Computed values of minimum direct gaps for crystals that contain tungsten

I used FLEUR MaX-R8.1 with LDA to calculate the minimum direct gaps for 13 crystals that contain tungsten. The table gives the values I obtained. The crystal structures used here had already been relaxed with rVV10. Unlike the other columns, the mean atomic mass comes from the formula and not from the calculations.

```
crystal,structure,mean atomic mass (u),minimum direct gap (eV)
WMoTe3S,P3m1,116,0.64
WMoTe4,P-3m1,132,0.82
WMoTe4,P-6m2,132,0.83
W3MoSe2S6,P3m1,83,0.95
WTe2,R3m,146,0.98
WMoSe4,P-3m1,99,1.16
WMoSe4,P-6m2,99,1.18
WTeSe,P6_3mc,130,1.18
WSe2,P6_3/mmc,114,1.37
WO2,R3m,72,1.39
WMo3S8,P-6m2,61,1.41
WS2,P6_3/mmc,83,1.66
WS2,R3m,83,1.73
```

At the top of the range for minimum direct gap is WS2 (R3m) with 1.73 eV, and at the bottom is WMoTe3S with 0.64 eV. The minimum direct gap and the mean atomic mass mostly move in opposite directions: when the minimum direct gap is larger, the mean atomic mass is usually lower. I noticed at least one case that does not fit. With 0.98 eV, the minimum direct gap of WTe2 is larger than the 0.64 eV of WMoTe3S, but the mean atomic mass of WTe2 is higher, at 146 u against 116 u. If I only take the 5 crystals that contain tellurium, the mean minimum direct gap is 0.89 eV. The other crystals give a mean of 1.36 eV. The minimum direct gap is almost equal for WSe2 (1.37 eV) and WO2 (1.39 eV). Their mean atomic mass, however, differs clearly: 114 u for WSe2 and 72 u for WO2.